# Worked example: densities of states near the Fermi level for crystals that contain aluminium

Below are 6 crystals that contain aluminium. Their densities of states near the Fermi level were computed at the PBEsol level with the unnamed code. Before these calculations, all structures had been relaxed with rVV10. One column is not a calculated result. The mean atomic mass follows from the formula of each crystal.

```
crystal           mean atomic mass (u)  DOS within 0.2 eV of the Fermi level (states/eV per atom)
AlInAs2 (P-3m1)                   72.9                                                        0.5
GaAlAs2 (P-3m1)                   61.6                                                        0.4
AlAs2P (P-3m1)                    51.9                                                        0.2
AlBAs2 (P-3m1)                    46.9                                                        0.4
AlB3Sb2N2 (Pmm2)                  41.4                                                        0.3
AlB3As2N2 (Pmm2)                  29.7                                                        0.2
```

There is a general trend between the density of states near the Fermi level and the mean atomic mass. It is not strict, but a higher density of states near the Fermi level mostly means a higher mean atomic mass. An exception to the trend: AlB3Sb2N2 has a higher density of states near the Fermi level than AlAs2P (0.3 states/eV per atom against 0.2 states/eV per atom), but a lower mean atomic mass (41.4 u against 51.9 u).